In this exercise we look at 10 crystals of three elements. Their density, mean nearest-neighbour distance and formation energy were calculated with r2SCAN, using the unnamed plane-wave code, and are listed in the table.

| crystal | density (g/cm³) | mean nearest-neighbour distance (Å) | formation energy (eV/atom) |
|---|---|---|---|
| WSiGe (C2/m) | 11.1 | 2.6074 | -0.0763 |
| TaVN2 (P-6) | 10.3 | 1.9806 | -1.2757 |
| InCuSn (half-Heusler) | 7.7 | 2.7501 | -0.0110 |
| LiWO3 (cubic perovskite) | 6.9 | 2.0909 | -2.1909 |
| AlWSe4 (C2/m) | 6.7 | 2.4506 | -0.5288 |
| CoAs6Te2 (P-62m) | 6.5 | 2.6382 | 0.3739 |
| YSc2N3 (P-3m1) | 4.9 | 2.3025 | -2.0711 |
| Cd2SbCl (R3m) | 4.8 | 2.7614 | -0.4241 |
| LiTi2O4 (spinel) | 3.8 | 1.9963 | -3.1059 |
| Sr3MgSi8 (R32) | 3.2 | 2.6171 | -0.2619 |

On the whole, the mean nearest-neighbour distance is larger where the formation energy is higher. The tendency does not hold for WSiGe and Cd2SbCl: WSiGe has the higher formation energy, -0.0763 eV/atom against -0.4241 eV/atom, but a smaller mean nearest-neighbour distance, 2.6074 Å against 2.7614 Å. The mean nearest-neighbour distance ranges from 1.9806 Å for TaVN2 to 2.7614 Å for Cd2SbCl.